Below are the volume per atom and band gap of 11 crystals that contain caesium. Each value comes from a PBEsol calculation carried out in VASP 6.6.1.

| crystal | volume per atom (Å³) | band gap (eV) |
|---|---|---|
| CsNaMnF6 (F-43m) | 16.90 | 2.51 |
| Cs2LiMoF6 (Fm-3m) | 15.76 | 1.86 |
| Cs2Al2As2O7 (Imm2) | 18.78 | 3.57 |
| Cs2LiGaI6 (P4/mmm) | 38.28 | 0.00 |
| Cs5Br2Cl3 (Immm) | 43.29 | 4.41 |
| Cs2NaGaCl6 (R-3m) | 27.91 | 3.28 |
| Cs5KS6 (Amm2) | 36.82 | 1.52 |
| CsLiBi2O6 (R32) | 14.59 | 0.00 |
| CsGeI2Br (Pmm2) | 38.46 | 0.54 |
| CsO (P-62m) | 24.28 | 1.88 |
| Cs2PtSi2 (P-3m1) | 42.96 | 0.37 |

In this table, the band gap and the volume per atom show no clear relation to each other. The mean band gap is 0.62 eV for the 3 crystals that contain lithium and 2.26 eV for those that do not.

The band gaps here come from PBEsol, which usually places them below the measured ones. Calculations like these cannot confirm that every one of these crystals is obtainable, and a number of them exist only on paper.